## Point defects in crystals that contain carbon: distance to the site's neighbours and change in volume per atom

Below are the distance to the site's neighbours and change in volume per atom of 10 point defects in crystals that contain carbon. All values come from MACE-MPA-0 calculations run in MACE.

| crystal | crystal structure | defect | mean distance to neighbours (Å) | change in volume (%) |
|---|---|---|---|---|
| Nb4InC3 | P6_3/mmc | 12.5% Zr | 2.3339 | 1.6 |
| HfTa2C3 | I4/mmm | O-doped, cell of 30 atoms | 2.3361 | 0.0 |
| Si2GeC | P3m1 | 12.5% Ga | 2.3539 | 0.0 |
| GePb3C2 | P3m1 | 12.5% B | 2.3080 | 0.6 |
| Al2Mo4CN | P-3m1 | 25% Zn | 2.8773 | 0.0 |
| TiTaC2 | P4/mmm | Nb-doped, cell of 32 atoms | 2.2364 | 0.7 |
| SiC2 | P3m1 | 6.25% Ga | 1.8905 | 5.4 |
| Si3C | Pm | Al-doped, cell of 24 atoms | 2.1132 | 0.8 |
| Ta3AlC2 | P6_3/mmc | Si-doped, cell of 48 atoms | 2.9407 | -0.2 |
| Si2C | P-3m1 | As-doped, cell of 24 atoms | 2.3013 | 8.6 |

Of all entries, As-doped Si2C has the largest change in volume per atom (8.6 %) and Si-doped Ta3AlC2 the smallest (-0.2 %). The change in volume per atom and the distance to the site's neighbours tend to move in opposite directions: a larger change in volume per atom usually goes with a smaller distance to the site's neighbours.

Nb4InC3 with 12.5% Zr departs from this pattern relative to Nb-doped TiTaC2. Its change in volume per atom is larger, 1.6 % against 0.7 %, while its distance to the site's neighbours is larger, 2.3339 Å against 2.2364 Å. As-doped Si2C compared with Al-doped Si3C gives a second exception. Its change in volume per atom is larger (8.6 % against 0.8 %), and its distance to the site's neighbours is nevertheless larger (2.3013 Å against 2.1132 Å). The mean change in volume per atom is 3.7 % for the 4 crystals that contain silicon and 0.5 % for the others.